Here are 6 crystals that contain tin. The columns show density and transverse speed of sound. These are calculated values. The method is r2SCAN+D3(BJ), and the program is the unnamed code.

| crystal | structure | density (g/cm³) | transverse speed of sound (km/s) |
|---|---|---|---|
| CdSnP2 | I-42d | 4.8 | 2.56 |
| BeSnP2 | I-42d | 4.0 | 3.74 |
| BeCdSn2P4 | I-4 | 4.5 | 3.04 |
| MgSnO3 | R-3 | 5.7 | 3.91 |
| Cu3Sn | P6_3/mmc | 9.4 | 2.35 |
| SiGeSn2O8 | P2/m | 6.3 | 4.51 |

Sort the crystals by density. The transverse speed of sound then shows no clear order. Among these crystals, SiGeSn2O8 has the highest transverse speed of sound. Cu3Sn has the lowest one.